**Calculated volume per atom and density for a set of crystals that contain aluminium**

The volume per atom and density shown below for 11 crystals that contain aluminium were calculated with r2SCAN, with every run done in VASP.

| crystal | structure | volume per atom (Å³) | density (g/cm³) |
|---|---|---|---|
| ScAl2GaO6 | Imm2 | 9.326 | 4.712 |
| SrTiAl2O6 | I-42m | 9.889 | 4.793 |
| Zr2Al | P6_3/mmc | 20.551 | 5.641 |
| Al2Ni | antifluorite | 14.898 | 4.186 |
| AlBSb2 | P-4m2 | 23.675 | 4.933 |
| Al4N3F3 | C2 | 9.630 | 3.568 |
| Al4GaSb3As2 | Cm | 26.655 | 4.316 |
| Sc3AlN4 | C2/m | 10.709 | 4.223 |
| Hf3Nb3Al2C4 | P3m1 | 14.271 | 8.884 |
| YSc3Al2N6 | P-3m1 | 10.899 | 4.593 |
| Al7As3P4 | R3m | 21.475 | 2.969 |

The highest density in the table, 8.884 g/cm³, is found for Hf3Nb3Al2C4. At the other end, Al7As3P4 has the lowest density, 2.969 g/cm³. We see no consistent pattern linking density to volume per atom among these crystals. The relation we use throughout is simple: density is the mean atomic mass divided by the volume per atom, times 1.6605 when the mass is in u, the volume in Å³ and the density in g/cm³.